The table lists the gap between filled and empty levels and defect formation energy of 17 point defects in crystals that contain tin. All values were calculated with r2SCAN in GPAW 26.7.0.

```
crystal     crystal structure                                                defect  gap between filled and empty levels (eV)  defect formation energy (eV)
Si3SnO8                  Immm            Si vacancy (site 1 of 2), cell of 35 atoms                                      0.00                        14.420
Si7SnC8                    Pm            Si vacancy (site 4 of 7), cell of 31 atoms                                      0.45                         7.067
SnC               zinc blende                    C-on-Sn antisite, cell of 32 atoms                                      0.58                         5.679
YNbNi2Sn2                 R3m                          Nb vacancy, cell of 23 atoms                                      0.00                         3.497
SiGe2Sn3N8               Imm2                      N interstitial, cell of 29 atoms                                      0.12                         3.308
Si4Ge5Sn2C                 Cm                     Sn interstitial, cell of 25 atoms                                      0.16                         2.942
Si11Sn                     Cm           Si vacancy (site 3 of 11), cell of 23 atoms                                      0.46                         2.757
Ge4SnTe4S                 R3m            Te vacancy (site 4 of 4), cell of 29 atoms                                      0.00                         2.539
Si9Sn                      Cm            Si vacancy (site 3 of 9), cell of 29 atoms                                      0.00                         2.328
HfGe2SnO8                Cmm2                      H interstitial, cell of 25 atoms                                      0.00                         1.621
Si3Sn                     R3m                     Cu interstitial, cell of 29 atoms                                      0.00                         1.541
ZrSnSe2S2                  Cc  Se vacancy (next to 2 Sn and 1 Zr), cell of 23 atoms                                      0.14                         1.149
GeSn3O8                  Pmmm                      H interstitial, cell of 25 atoms                                      0.00                         0.902
Si5Sn3                   Pmm2     Si-on-Sn antisite (site 1 of 3), cell of 32 atoms                                      0.08                         0.251
Sn4Se3S5                  R3m      Se-on-S antisite (site 1 of 3), cell of 24 atoms                                      0.91                         0.166
SnS2                    Fd-3m                     Li interstitial, cell of 25 atoms                                      0.00                        -1.728
TiSn3S8                  R-3m                     Ti interstitial, cell of 25 atoms                                      0.00                        -2.235
```

The gap between filled and empty levels and the defect formation energy show no clear relation in this table. Take the 5 crystals that contain sulfur. Their defect formation energy is -0.022 eV on average. The remaining crystals average 3.859 eV. Of all the crystals, the Si vacancy in Si3SnO8 has the highest defect formation energy. It is 14.420 eV. At the other end stands the Ti interstitial in TiSn3S8, with -2.235 eV.

We treat neutral defects only. Atoms are exchanged with the pure elements, and the energies are given on that basis.